A look at work function and mean nearest-neighbour distance across films that contain germanium

We calculated work function and mean nearest-neighbour distance for 10 films that contain germanium with PBE, using the unnamed code, and put the results in the table below.

```
crystal             crystal structure                     film  work function (eV)  mean nearest-neighbour distance (Å)
LaGeSn(100)                     I-4m2                    6.5 Å                3.16                                 2.86
LaSiGe(100)                     I-4m2                    6.4 Å                3.49                                 2.69
Ta2NbGe6(001)                    C222                   20.4 Å                4.37                                 2.64
Pd2W10Si15Ge3(010)                  –  12 Å, Pd at the surface                4.64                                 2.57
WGe(001)                        P2_13                    7.5 Å                4.26                                 2.54
YNi2Ge2(100)                   I4/mmm                    6.1 Å                4.21                                 2.45
Ni2Pt2SiGe3(010)                    –  11 Å, Si at the surface                4.85                                 2.41
Cu2GeSe3(100)                    Imm2                    8.1 Å                5.04                                 2.38
Si2Ge3Sn2C(010)                    Cm                    7.8 Å                4.28                                 2.24
SiGe2Sn3C6(010)                    Cm                    5.1 Å                4.81                                 1.89
```

Crystals with a larger mean nearest-neighbour distance mostly have a smaller work function. It doesn't hold for Ta2NbGe6(001) compared with YNi2Ge2(100). Its mean nearest-neighbour distance is larger (2.64 Å against 2.45 Å), yet its work function, at 4.37 eV, is larger than that of YNi2Ge2(100), at 4.21 eV. Cu2GeSe3(100) has the largest work function here, 5.04 eV. At the other end is LaGeSn(100), with 3.16 eV.